**Sheets that contain iodine: band gap, electron affinity and ionisation energy**

Here I have collected band gap, electron affinity and ionisation energy for 12 sheets that contain iodine. All values were calculated with HSE06@PBE, using GPAW. The crystal structures had been relaxed with r2SCAN+D3(BJ) before these calculations.

```
crystal           form  band gap (eV)  electron affinity (eV)  ionisation energy (eV)
NbI2O         2 layers          1.684                    3.81                   5.494
BiSbS2I2      2 layers          2.332                    3.78                   6.114
ZnI2          2 layers          3.567                    3.02                   6.583
HgI2          3 layers          2.307                    4.29                   6.592
YSbI6         2 layers          3.402                    3.21                   6.609
BiSbI6    single layer          2.947                    3.69                   6.632
PbI2          2 layers          3.113                    3.65                   6.763
CdI2          2 layers          3.203                    3.66                   6.863
Cd2I3Cl       2 layers          2.961                    3.93                   6.888
MgI2          2 layers          4.570                    2.40                   6.972
BiI3      single layer          3.291                    3.69                   6.980
LaIO      single layer          5.385                    1.81                   7.200
```

On the whole, the band gap falls as the electron affinity rises: where the electron affinity is larger, the band gap is mostly smaller. Compare Cd2I3Cl and BiSbS2I2: electron affinity 3.93 eV and 3.78 eV, band gap 2.961 eV and 2.332 eV. Here the crystal with the larger electron affinity has the larger band gap, against the trend. LaIO has the largest band gap here, at 5.385 eV, and NbI2O the smallest, at 1.684 eV.